This table collects calculated density, maximum zone-centre phonon frequency without LO shift and Young's modulus for 6 crystals of space group C222 that contain germanium, obtained with PET-MAD-S 1.6 as implemented in UPET.

| crystal | density (g/cm³) | max. phonon at Γ, no LO shift (cm⁻¹) | Young's modulus (GPa) |
|---|---|---|---|
| Ti2VGe6 | 7.038 | 292 | 207 |
| Ti2TaGe6 | 8.319 | 281 | 209 |
| Ti2NbGe6 | 7.263 | 280 | 210 |
| Nb2WGe6 | 9.445 | 263 | 272 |
| Ta2NbGe6 | 10.270 | 252 | 272 |
| Ta2WGe6 | 11.620 | 249 | 269 |

Where the density is higher, the maximum zone-centre phonon frequency without LO shift is in most cases lower. One case against the tendency: Ti2TaGe6, with a higher density than Ti2NbGe6 (8.319 g/cm³ against 7.263 g/cm³), has a maximum zone-centre phonon frequency without LO shift of 281 cm⁻¹, which is higher than the 280 cm⁻¹ of Ti2NbGe6. A mean density of 7.540 g/cm³ holds for the 3 crystals that contain titanium, against 10.445 g/cm³ for all others.